**Density of states near the Fermi level and volume per atom of crystals that contain zinc**

Each of the 18 crystals that contain zinc in the table was calculated with r2SCAN in VASP, and the table gives the resulting density of states near the Fermi level and volume per atom.

```
crystal,DOS within 0.2 eV of the Fermi level (states/eV per atom),volume per atom (Å³)
Zn2SnTe2Se (P-3m1),0.2,24.42
ZnPb2TeSe2 (I4/mmm),0.1,27.64
Zn3TlAs2P (P-6m2),0.4,21.67
ZnGa2GeO6 (P4/mmm),0.3,10.70
ZnPbS2 (P4mm),0.1,23.42
Zn3As2 (Pn-3m),0.1,20.09
ZnPbTe2 (R-3m),0.1,28.79
Zn2Pb2As3P (C2),0.0,25.92
TaZn3 (Cu3Au type),0.3,14.72
ZnInGe (half-Heusler),0.5,22.36
SrZn2N2 (P2/m),0.2,14.85
LaZn2 (Imma),0.8,22.06
TiZn2Ni (Heusler),0.5,13.16
Na6ZnGe2 (C2/m),0.0,24.62
BaZnGeSb2 (P-6m2),0.1,34.05
Zn2SiSnBi4 (I-4),0.0,32.61
ZnCu6Bi (Pmm2),0.3,13.88
ZnFe6Si (R-3m),0.9,11.66
```

On the whole, volume per atom and density of states near the Fermi level move in opposite directions here: where the volume per atom is larger, the density of states near the Fermi level is mostly lower. The comparison of LaZn2 with ZnGa2GeO6 runs against the tendency: the volume per atom of LaZn2 is larger (22.06 Å³ against 10.70 Å³), whereas its density of states near the Fermi level is higher (0.8 states/eV per atom against 0.3 states/eV per atom). The largest volume per atom in the table belongs to BaZnGeSb2 (34.05 Å³), the smallest to ZnGa2GeO6 (10.70 Å³). The 3 crystals that contain tellurium have a mean volume per atom of 26.95 Å³, compared with 20.38 Å³ for the others.